### Maximum zone-centre phonon frequency without LO shift, mean nearest-neighbour distance and minimum optical phonon frequency calculated for crystals of two elements

Calculated values of the maximum zone-centre phonon frequency without LO shift, mean nearest-neighbour distance and minimum optical phonon frequency are reported for 14 crystals of two elements. All calculations were performed with SIESTA 5.4.2 at the optB88-vdW level.

```
crystal     structure  max. phonon at Γ, no LO shift (cm⁻¹)  mean nearest-neighbour distance (Å)  min. optical phonon at Γ (cm⁻¹)
TaSi         P6_3/mmc                                   452                                2.508                               65
CuCl           P4/nmm                                   235                                2.430                               47
Ag3Au      Cu3Au type                                   166                                2.938                               95
OsSb2            Pnnm                                   219                                2.681                               91
GaN          wurtzite                                   655                                1.974                              131
BaC2             C2/m                                  1819                                1.847                               43
Na3As           Fm-3m                                   182                                3.083                               95
AgPd          WC type                                   194                                2.842                               77
NaSb           P4/mmm                                   179                                3.323                              113
InAg3      Cu3Au type                                   152                                3.003                               92
CuBr           P4/nmm                                   170                                2.559                               62
Li2Te    antifluorite                                   323                                2.841                              260
PtPb           P6/mmm                                   137                                2.943                              −43
Al2Ru          I4/mmm                                   441                                2.623                              241
```

In most cases, the maximum zone-centre phonon frequency without LO shift is lower where the mean nearest-neighbour distance is larger. An exception is provided by Na3As and Ag3Au: Na3As has the larger mean nearest-neighbour distance (3.083 Å against 2.938 Å), yet its maximum zone-centre phonon frequency without LO shift is higher (182 cm⁻¹ against 166 cm⁻¹). A further exception was found for AgPd and CuBr. The larger mean nearest-neighbour distance was obtained for AgPd (2.842 Å against 2.559 Å), yet its maximum zone-centre phonon frequency without LO shift (194 cm⁻¹) is higher than that of CuBr (170 cm⁻¹). The largest mean nearest-neighbour distance is found for NaSb (3.323 Å), the smallest for BaC2 (1.847 Å). A negative frequency in the table is to be read as an imaginary one, and it signifies that the structure is unstable in this form.